Table of minimum direct gap, ionisation energy and electron affinity, single layers

The table below lists the minimum direct gap, ionisation energy and electron affinity of 13 single layers, calculated with revTPSS in VASP 6.6.1. The crystal structures were relaxed beforehand with PBEsol.

```
crystal  minimum direct gap (eV)  ionisation energy (eV)  electron affinity (eV)
LiBr                       5.856                     7.4                     1.6
CuBr                       1.800                     5.2                     3.5
GaSe                       2.441                     5.9                     3.6
GaS                        2.998                     6.4                     3.8
YSbS3                      1.936                     6.2                     4.3
FePS3                      0.659                     5.1                     4.4
AgBr                       1.964                     6.4                     4.4
InSbS3                     1.969                     6.0                     4.5
GaSbS3                     1.948                     6.0                     4.6
BiSbS3                     1.673                     6.3                     5.0
AuBr                       0.444                     5.9                     5.5
Ti2SeS3                    0.445                     6.3                     5.9
HfSnS4                     1.163                     6.6                     6.2
```

There is a general tendency for the electron affinity to be smaller in crystals whose minimum direct gap is larger. InSbS3 and CuBr run against this tendency. InSbS3 has the larger minimum direct gap of the two (1.969 eV against 1.800 eV), yet its electron affinity is larger (4.5 eV against 3.5 eV). The electron affinity ranges from 1.6 eV for LiBr to 6.2 eV for HfSnS4. Of the crystals in the table, 8 contain sulfur. Their mean electron affinity is 4.8 eV, while that of the other crystals is 3.7 eV.